## Table of band gaps for crystals that contain zinc

Here we look at 9 crystals that contain zinc. The table shows their band gaps. We calculated these values with G0W0@r2SCAN, using VASP 6.6.1. All structures had been relaxed in advance. That relaxation used PBEsol, a different method. The average atomic mass is given for reference. It follows from the formula of each crystal.

| crystal | mean atomic mass (u) | band gap (eV) |
|---|---|---|
| ZnO (rock salt) | 41 | 2.713 |
| Mg2Zn3CdS6 (P31m) | 46 | 3.807 |
| ZnS (wurtzite) | 49 | 3.764 |
| MgZn3Cd2S6 (P31m) | 53 | 3.279 |
| Zn3Be2Se4S (I-4m2) | 56 | 3.349 |
| CdZnS2 (P3m1) | 60 | 2.690 |
| Zn2Be3CdTe3Se3 (P31m) | 74 | 2.699 |
| ZnBe3Cd2Te3Se3 (P31m) | 78 | 2.610 |
| ZnCdTeSe (P3m1) | 96 | 1.837 |

A pattern appears when we sort by mean atomic mass. As the mean atomic mass becomes higher, the band gap mostly becomes smaller. Some crystals may break the pattern. Take ZnS and ZnO as a counterexample. Their mean atomic mass values are 49 u and 41 u. Their band gap values are 3.764 eV and 2.713 eV. So ZnS has the higher mean atomic mass, but its band gap is larger. Now split the table into two groups. 5 crystals contain sulfur. Their mean band gap is 3.378 eV. The remaining crystals have a mean band gap of 2.465 eV.